Here are 12 crystals of space group R-3m that contain lead, and for each one we've got the longitudinal speed of sound and elastic constant C13, computed with PET-OMat-S using UPET.

```
crystal   longitudinal speed of sound (km/s)  C13 (GPa)
TlPb                                     2.2      10.72
InPb                                     2.3      26.16
ZnPbTe2                                  2.8      33.86
GePb4Te5                                 2.9      31.42
SnPbTe2                                  3.0      31.56
Pb5TeSe4                                 3.0      34.69
Pb5SeS4                                  3.3      37.98
SnPbSe2                                  3.3      37.75
ZnPbS2                                   3.4      46.59
Ni3Pb2                                   3.5      59.66
PbSnS2                                   3.8      44.27
TiPbN2                                   5.4      74.76
```

In most cases, a crystal with a higher elastic constant C13 also has a higher longitudinal speed of sound. One exception is ZnPbTe2 against GePb4Te5: ZnPbTe2 has the higher elastic constant C13 (33.86 GPa versus 31.42 GPa), but its longitudinal speed of sound is lower, 2.8 km/s versus 2.9 km/s. TiPbN2 has the highest elastic constant C13 here, 74.76 GPa. At the other end is TlPb, with 10.72 GPa.